## Tabulated densities of states near the Fermi level of crystals of three elements

For 11 crystals of three elements, the densities of states near the Fermi level were calculated with r2SCAN in VASP. The results are given in the following table. All crystal structures had been relaxed with PBEsol before the present calculations were made. Unlike the other columns, the mean atomic mass derives from the chemical formula alone.

| crystal | structure | DOS within 0.2 eV of the Fermi level (states/eV per atom) | mean atomic mass (u) |
|---|---|---|---|
| NaTiO2 | R-3m | 0.481 | 26 |
| Mn4Al5Ni | P4/mmm | 0.448 | 41 |
| NbVN2 | Imm2 | 0.116 | 43 |
| TiMoN | I-4m2 | 0.487 | 53 |
| Cu6SeC | P-6m2 | 0.178 | 59 |
| Co3Cu2Pd | P3m1 | 0.612 | 68 |
| NbPbO3 | cubic perovskite | 0.365 | 70 |
| HfTiSi2 | Pmc2_1 | 0.242 | 71 |
| Ta3SiC4 | P-43m | 0.477 | 77 |
| TiRu6Mo | P4/mmm | 1.115 | 94 |
| SrZrPt4 | F-43m | 0.410 | 160 |

From these data, no systematic connection between mean atomic mass and density of states near the Fermi level can be identified. The highest density of states near the Fermi level in the table belongs to TiRu6Mo (1.115 states/eV per atom). The lowest belongs to NbVN2 (0.116 states/eV per atom).